The table lists the outward shift of the neighbours, defect formation energy and maximum shift of a host atom of 10 point defects in crystals that contain tantalum, which we calculate with PBEsol in VASP.

```
crystal	crystal structure	defect	mean outward shift of neighbours (Å)	defect formation energy (eV)	max. shift of a host atom (Å)
Ta3Al5	P4/mmm	Al vacancy (next to 8 Al and 4 Ta), cell of 31 atoms	0.0	1.19	0.1
TaMnAl10	P312	Al vacancy (site 4 of 5), cell of 35 atoms	0.0	1.35	0.2
Ta2Zn3O8	C2/c	Ta-on-Zn antisite (site 1 of 2), cell of 26 atoms	-0.1	1.71	0.3
TiTaAl6	P4/mmm	Al vacancy (next to 8 Al and 4 Ti), cell of 31 atoms	0.0	2.38	0.0
HfTa2C3	P-3m1	Ta vacancy (site 2 of 3), cell of 47 atoms	0.0	4.96	0.1
TaFeSb	I-4m2	Sb vacancy, −0.5% biaxial strain in the (001) plane, cell of 23 atoms	0.0	6.04	0.0
TaSiC2	P3m1	Si vacancy (site 2 of 3), cell of 35 atoms	0.3	6.12	0.3
Zr2TaC3	P-3m1	Zr vacancy, cell of 23 atoms	0.1	8.13	0.1
LiTa2AgO6	R3	Ta vacancy (site 2 of 2), cell of 39 atoms	0.1	13.17	1.2
K2TaNbO6	P4/mmm	Ta vacancy, cell of 39 atoms	0.1	18.09	0.2
```

In most cases, the crystal with the larger outward shift of the neighbours also has the higher defect formation energy. The Al vacancy in Ta3Al5 departs from this trend: its outward shift of the neighbours is larger than that of the Ta-on-Zn antisite in Ta2Zn3O8 (0.0 Å against -0.1 Å), yet its defect formation energy is lower (1.19 eV against 1.71 eV). The Si vacancy in TaSiC2 also departs from the trend. It has the larger outward shift of the neighbours (0.3 Å against 0.1 Å for the Ta vacancy in LiTa2AgO6), yet its defect formation energy is lower (6.12 eV against 13.17 eV). The defect formation energy ranges from 1.19 eV for the Al vacancy in Ta3Al5 to 18.09 eV for the Ta vacancy in K2TaNbO6. We treat the defects as neutral and take the pure elements as the reservoirs for exchanged atoms.